Change in volume per atom and distance to the site's neighbours of point defects in crystals that contain nickel

The table below lists the change in volume per atom and distance to the site's neighbours of 17 point defects in crystals that contain nickel, all calculated with SevenNet-l3i5 in SevenNet.

```
crystal	crystal structure	defect	change in volume (%)	mean distance to neighbours (Å)
AlNi	R-3m	Mn-doped, cell of 32 atoms	0.70	2.63
CoNiSi4	P4/mmm	25% Ge	3.93	2.59
NiRuSi4	Cmmm	Pt-doped, +3% biaxial strain in the (110) plane, cell of 24 atoms	0.58	2.53
HfNi2Si2	I4/mmm	25% Cu	1.12	2.31
Fe2Ni5Pt	Cmmm	12.5% Ru	0.28	2.57
CaNi2	cubic Laves	6.25% Mn	1.24	2.51
Ni3Pt	Cu3Au type	Au-doped, cell of 32 atoms	0.23	2.61
Ni7Ag	Fm-3m	14.3% Co	0.20	2.55
Ni2Pd	I4/mmm	Zn-doped, cell of 27 atoms	0.35	2.61
NiF2	P4_2/mnm	Cr-doped, cell of 24 atoms	0.15	1.97
Ni4Pd3	R-3m	8.33% Li	-0.85	2.69
Co2NiSi6	P-3m1	4.17% As	0.85	2.36
NiBi	NiAs type	25% Sb	-2.99	2.68
Ni5Cu3	I4/mmm	8.33% Mn	0.19	2.51
Al2NiPt	Pmn2_1	25% Ga	2.91	2.74
NiAg2Sn	P4/nmm	6.25% Cd	0.58	2.96
CoNi3Si8	Pm-3m	Sb-doped, cell of 24 atoms	3.90	2.45
```

A plot of the distance to the site's neighbours against the change in volume per atom would show the points scattered without a clear trend. Of all the crystals here, NiAg2Sn with 6.25% Cd has the largest distance to the site's neighbours (2.96 Å), while Cr-doped NiF2 has the smallest (1.97 Å).